This table lists elastic constant C33, bulk modulus, mean nearest-neighbour distance and shear modulus for 8 crystals of three elements. All values were calculated with optB86b-vdW in VASP 6.6.1.

```
crystal  structure  C33 (GPa)  bulk modulus (GPa)  mean nearest-neighbour distance (Å)  shear modulus (GPa)
HgGeS         P3m1         24                  23                               2.7910                 6.37
GaAgTe2      P-4m2         61                  45                               2.6991                14.12
GaAgSe2      P-4m2         82                  56                               2.5006                15.61
YScN2       P4/mmm        373                 182                               2.3486               139.32
Sc2InN3      P-3m1        376                 196                               2.2598               122.35
Sc2AlN3      P-3m1        478                 221                               2.1633               155.09
ZrTaC2      P4/mmm        640                 280                               2.2772               205.23
TaMoC2      P4/mmm        699                 337                               2.2065               201.85
```

Every crystal has the same rank in elastic constant C33 as in bulk modulus. The elastic constant C33 ranges from 24 GPa for HgGeS to 699 GPa for TaMoC2.